Effective electron mass, effective hole mass and mean nearest-neighbour distance of crystals of space group R3m that contain oxygen

Calculated quantities: effective electron mass, effective hole mass and mean nearest-neighbour distance. Set: 8 crystals of space group R3m that contain oxygen. Method: SCAN. Program: VASP 6.6.1.

```
crystal     electron mass (mₑ)  hole mass (mₑ)  mean nearest-neighbour distance (Å)
ZrAlAg2BO6               0.373            3.18                                 1.78
CsClO3                   1.385            3.08                                 1.83
NaCNO                    0.624            2.27                                 1.50
BaTiO3                   1.141            1.54                                 2.07
NaAsCO                   0.640            1.44                                 1.76
NaGeNO                   0.339            1.33                                 1.85
NaPCO                    1.380            1.21                                 1.64
K2IBrO6                  0.521            0.98                                 1.98
```

Mean nearest-neighbour distance ranges from 1.50 Å for NaCNO to 2.07 Å for BaTiO3. Sorting the entries by mean nearest-neighbour distance does not produce any recognizable order in effective hole mass. A close match in mean nearest-neighbour distance between CsClO3 and NaGeNO (1.83 Å, 1.85 Å) is accompanied by a clear difference in effective hole mass (3.08 mₑ, 1.33 mₑ).